**Calculated volume per atom and density of crystals of space group Fddd**

The table below lists the volume per atom and density of 9 crystals of space group Fddd, calculated with PET-OMAD-S in UPET. Keep in mind that the mean atomic mass comes from the formula alone, not from the calculations.

\begin{tabular}{lrrr}
\hline
crystal & volume per atom (Å³) & mean atomic mass (u) & density (g/cm³) \\
\hline
NaH2N & 11.40 & 10 & 1.420 \\
KC8 & 12.43 & 15 & 2.006 \\
RbC8 & 13.20 & 20 & 2.538 \\
ZrAl2 & 18.45 & 48 & 4.357 \\
TaSi2 & 14.33 & 79 & 9.159 \\
K2Pd3Se4 & 24.86 & 79 & 5.293 \\
Cs2TaAgS4 & 31.45 & 85 & 4.507 \\
Nb & 17.82 & 93 & 8.660 \\
In2Ru & 17.98 & 110 & 10.183 \\
\hline
\end{tabular}

The volume per atom ranges from 11.40 Å³ for NaH2N to 31.45 Å³ for Cs2TaAgS4. The mean atomic mass and the volume per atom broadly follow each other in this table: where one is higher, the other is mostly larger. An example that does not fit is Nb, whose mean atomic mass (93 u) is higher than that of K2Pd3Se4 (79 u), although its volume per atom (17.82 Å³) is smaller than that of K2Pd3Se4 (24.86 Å³).